Crystals that contain chlorine: band gaps

I calculated the band gaps of 8 crystals that contain chlorine with rVV10 in VASP, and the table below lists the results. Unlike the other columns, the mean atomic mass is not computed but read off the formula.

```
crystal       structure  band gap (eV)  mean atomic mass (u)
H17C20N2ClO4         P1            3.1                   8.7
CaCl2O4            Ccce            2.2                  25.0
Al2NCl             P3m1            0.0                  25.9
Sc2CCl2           P-3m1            0.8                  34.6
FeCl2         CdI2 type            0.0                  42.2
NiCl2            P4/mmm            0.0                  43.2
Cu2SnCl6            R-3            0.2                  50.9
AuBiPCl             R3m            0.0                 118.1
```

The mean atomic mass and the band gap tend to move in opposite directions in this table, although a few rows break the pattern. Cu2SnCl6 and Al2NCl do not fit the trend: mean atomic mass 50.9 u against 25.9 u, yet band gap 0.2 eV against 0.0 eV, so the band gap of Cu2SnCl6 is larger.